The following table holds 6 crystals of three elements together with their effective hole mass and band gap, all calculated by me with LDA in SIESTA. Before these calculations, I relaxed the crystal structures with r2SCAN.

<table>
<tr><th>crystal</th><th>structure</th><th>hole mass (mₑ)</th><th>band gap (eV)</th></tr>
<tr><td>TaGaO4</td><td>C2/m</td><td>2.8</td><td>4.1</td></tr>
<tr><td>ZrSnO4</td><td>Pnc2</td><td>2.3</td><td>2.9</td></tr>
<tr><td>Hf3Ge3N8</td><td>P-6</td><td>1.2</td><td>1.5</td></tr>
<tr><td>ZrSnO3</td><td>P4mm</td><td>0.5</td><td>1.3</td></tr>
<tr><td>Zn5PbSe6</td><td>P3m1</td><td>0.4</td><td>0.5</td></tr>
<tr><td>Ga5As4P</td><td>R3m</td><td>0.1</td><td>0.5</td></tr>
</table>

I average the band gap separately: 2.8 eV for the 3 crystals that contain oxygen, and 0.8 eV for the rest. In most cases, the crystal with the larger effective hole mass also has the larger band gap.